### Table of volume per atom, density and maximum atomic spin moment for crystals of space group R3

The following 10 crystals of space group R3 were calculated with PBEsol. The program was VASP. The table shows their volume per atom, density and maximum atomic spin moment.

| crystal | volume per atom (Å³) | density (g/cm³) | max. spin moment of an atom (μB) |
|---|---|---|---|
| V3Al3As8 | 24.325 | 4.062 | 2.223 |
| V3Al3P8 | 21.070 | 2.711 | 2.161 |
| Nb2VMoO6 | 10.681 | 6.665 | 1.539 |
| Ti2MnPdO6 | 10.653 | 5.504 | 4.004 |
| ScTi2FeO6 | 10.486 | 4.632 | 3.405 |
| ZrTiCoNiO6 | 10.480 | 5.589 | 2.539 |
| TiVMnFeO6 | 10.026 | 5.061 | 4.070 |
| ZnCuGe2O6 | 9.867 | 6.230 | 0.622 |
| TiAl2GaO6 | 9.386 | 4.733 | 0.848 |
| Cr2AlGaO6 | 9.385 | 5.250 | 2.800 |

Knowing the maximum atomic spin moment of a crystal in this table does not tell us much about its density. Consider the 5 crystals that contain titanium. Their mean maximum atomic spin moment is 2.973 μB. The remaining crystals average 1.869 μB. Among these crystals, the maximum atomic spin moment of TiVMnFeO6 is largest, namely 4.070 μB. That of ZnCuGe2O6 is smallest, namely 0.622 μB. These calculations cannot tell us whether every crystal listed can be made. Some are known only on paper.